Computed density, lattice parameter c and mean nearest-neighbour distance for crystals of space group P6_3/mcm that contain silicon

Runs in VASP with PBE gave the density, lattice parameter c and mean nearest-neighbour distance of the 14 crystals of space group P6_3/mcm that contain silicon listed in the table.

| crystal | density (g/cm³) | c (Å) | mean nearest-neighbour distance (Å) |
|---|---|---|---|
| Zr5Si3 | 5.8 | 5.5816 | 2.751 |
| Hf5Si3 | 10.9 | 5.5034 | 2.718 |
| Zr3Ta2Si3 | 8.3 | 5.3982 | 2.713 |
| Zr3Ti2Si3 | 5.4 | 5.3303 | 2.708 |
| Zr3Mo2Si3 | 6.7 | 5.2718 | 2.686 |
| Nb5Si3 | 7.0 | 5.2729 | 2.614 |
| Ta5Si3 | 12.7 | 5.2751 | 2.611 |
| Ti5Si3 | 4.3 | 5.1296 | 2.566 |
| Ti3V2Si3 | 4.7 | 4.9462 | 2.536 |
| Mo5Si3 | 8.0 | 5.0707 | 2.518 |
| V5Si3 | 5.3 | 4.8384 | 2.450 |
| Ru5Si3 | 9.1 | 5.2377 | 2.417 |
| Mn5Si3 | 6.1 | 4.7831 | 2.393 |
| Fe5Si3 | 6.6 | 4.6765 | 2.316 |

The largest lattice parameter c in the table was found for Zr5Si3, at 5.5816 Å. The smallest lattice parameter c was that of Fe5Si3, at 4.6765 Å. Crystals with a larger mean nearest-neighbour distance mostly had a larger lattice parameter c as well. Against this tendency, the lattice parameter c of Ti3V2Si3 (4.9462 Å) was smaller than that of Ru5Si3 (5.2377 Å), even though Ti3V2Si3 had the larger mean nearest-neighbour distance (2.536 Å against 2.417 Å).

The densities from PBE were likely slightly too low, since this method usually gives volumes slightly larger than measured.